# Crystals that contain silicon: minimum direct gaps

The table below lists the minimum direct gaps of 7 crystals that contain silicon, which we calculate with mBJ in VASP. Before these calculations, the crystal structures are relaxed with HSE06. The mean atomic mass is given by the formula and is not a calculated result.

```
crystal,mean atomic mass (u),minimum direct gap (eV)
ZnSiAs2 (I-42d),61,1.8
SiC (R3m),20,4.2
Cd2Si2AsP3 (C2),56,2.0
SiC (zinc blende),20,5.5
HfSiO4 (F-43m),45,8.2
SiC (P3m1),20,3.9
BeCdSi2As4 (I-4),60,1.8
```

The table shows a general tendency for the mean atomic mass to decrease as the minimum direct gap increases, although not in every case. HfSiO4 and SiC (R3m) go against this tendency: HfSiO4 has the larger minimum direct gap (8.2 eV against 4.2 eV), yet its mean atomic mass is higher (45 u against 20 u).